Table of net spin moments per atom for crystals of space group P-3m1

This table covers 9 crystals of space group P-3m1. Listed are net spin moments per atom, calculated at the PBE level with FLEUR MaX-R8.1. The calculations used structures previously relaxed with PBEsol. Mean atomic mass is taken from the formula and is not an output of the calculations.

```
crystal    mean atomic mass (u)  net moment per atom (μB)
ScAl2FeO6                    25                      0.50
Mn9Cu3C2N                    48                      1.27
Mn9Cu3CN2                    48                      1.16
EuAl2Si2                     52                      1.37
AlFe2Co3                     53                      1.60
Ni2Pd                        75                      0.54
ScMn2Sb2                     80                      0.00
MnZnTe2                      94                      1.14
EuMg2Bi2                    124                      1.40
```

Net spin moment per atom does not follow mean atomic mass in any clear way across this table. Values of net spin moment per atom range from 0.00 μB for ScMn2Sb2 to 1.60 μB for AlFe2Co3.

Some of these crystals exist only on paper. Calculations of this kind cannot show whether all of them can be made.